Crystals of space group Fm-3m and their calculated density, lattice parameter a and maximum zone-centre phonon frequency without LO shift

The table lists the density, lattice parameter a and maximum zone-centre phonon frequency without LO shift of 8 crystals of space group Fm-3m. All values were calculated with PW91 in SIESTA.

```
crystal    density (g/cm³)   a (Å)  max. phonon at Γ, no LO shift (cm⁻¹)
Na3P                 1.929  7.0083                                 202.8
Cs2AuPtH6            6.675  8.7095                                1801.5
SrTi2PbO6            6.557  7.8990                                 804.7
WMoO6                5.550  7.6618                                1022.3
Na3As                2.583  7.1796                                 167.5
Ba2ZrSnO6            6.452  8.4236                                 757.9
Sr3In                3.977  8.5759                                 115.2
Na3Bi                4.035  7.7056                                 167.6
```

- The data show a tendency for the density and the maximum zone-centre phonon frequency without LO shift to move together. A crystal with a higher density mostly has a higher maximum zone-centre phonon frequency without LO shift.
- The trend does not hold for Sr3In relative to Na3P. The density is higher for Sr3In (3.977 g/cm³) than for Na3P (1.929 g/cm³). The maximum zone-centre phonon frequency without LO shift of Sr3In (115.2 cm⁻¹) is nonetheless lower than that of Na3P (202.8 cm⁻¹).
- At 6.675 g/cm³, the density of Cs2AuPtH6 is the highest in the set. At 1.929 g/cm³, that of Na3P is the lowest.
- Averaged over the 3 crystals that contain sodium, the density is 2.849 g/cm³. For the rest of the table the mean is 5.842 g/cm³.